Here we look at 12 point defects in crystals that contain lead. Their outward shift of the neighbours and density of states near the Fermi level were calculated with PBE, using the unnamed code, and are collected in the table.

| crystal | crystal structure | defect | mean outward shift of neighbours (Å) | DOS within 0.4 eV of the Fermi level (states/eV per atom) |
|---|---|---|---|---|
| CdPbTe2 | R-3m | Pb-on-Te antisite, cell of 28 atoms | 0.05 | 0.238 |
| BaNb2PbO6 | P4/mmm | O vacancy (site 2 of 2), cell of 29 atoms | 0.03 | 0.323 |
| InPt5Pb | P4/mmm | In-on-Pt antisite (12-fold site), cell of 28 atoms | 0.01 | 0.410 |
| Ti6GaPb | P-6m2 | Ga-on-Ti antisite (site 1 of 2), cell of 24 atoms | -0.01 | 1.200 |
| SiGe4SnPb2 | Amm2 | Sn-on-Pb antisite, cell of 32 atoms | -0.06 | 0.160 |
| GePb3C2 | P3m1 | Pb vacancy (next to 1 C), cell of 23 atoms | -0.07 | 0.321 |
| Pd3Pb2As | R-3m | Pd-on-Pb antisite, cell of 24 atoms | -0.07 | 0.478 |
| GaHg2PtPb2 | R-3m | Pt-on-Ga antisite, cell of 24 atoms | -0.09 | 0.418 |
| Li7Pb2 | Cmmm | Li vacancy (site 1 of 6), cell of 35 atoms | -0.20 | 0.212 |
| GePb2 | I-4m2 | Ge vacancy, cell of 29 atoms | -0.54 | 0.398 |
| Ge3Pb | P-4m2 | Ge vacancy (next to 4 Ge), cell of 31 atoms | -0.58 | 0.360 |
| SiGe2Pb | R3m | Pb vacancy, cell of 27 atoms | -0.59 | 0.293 |

Knowing the density of states near the Fermi level of a crystal here tells us little about its outward shift of the neighbours. The density of states near the Fermi level ranges from 0.160 states/eV per atom for the Sn-on-Pb antisite in SiGe4SnPb2 up to 1.200 states/eV per atom for the Ga-on-Ti antisite in Ti6GaPb.